## Crystals that contain tin: computed band gap and effective electron mass

In the following table, 7 crystals that contain tin are compared by their band gap and effective electron mass, each value calculated with PBE+rVV10L in VASP. Relaxed structures were taken from a prior step with PBE.

| crystal | band gap (eV) | electron mass (mₑ) |
|---|---|---|
| TiSnPb2O6 (R3m) | 2.479 | 0.949 |
| TiSnPb2O6 (P4mm) | 2.074 | 0.524 |
| Zn2SiSnO6 (Cm) | 1.831 | 0.284 |
| Si3SnC4 (P-43m) | 1.715 | 0.572 |
| ZnSnO3 (C2/m) | 1.535 | 0.244 |
| Ge2SnN4 (P2_1/m) | 0.863 | 0.164 |
| HfSnS4 (Imma) | 0.317 | 0.178 |

On the whole, a larger effective electron mass goes with a larger band gap in this table. Si3SnC4 and TiSnPb2O6 (P4mm) run against this tendency: the effective electron mass of Si3SnC4 is larger (0.572 mₑ against 0.524 mₑ), yet its band gap is smaller (1.715 eV against 2.074 eV).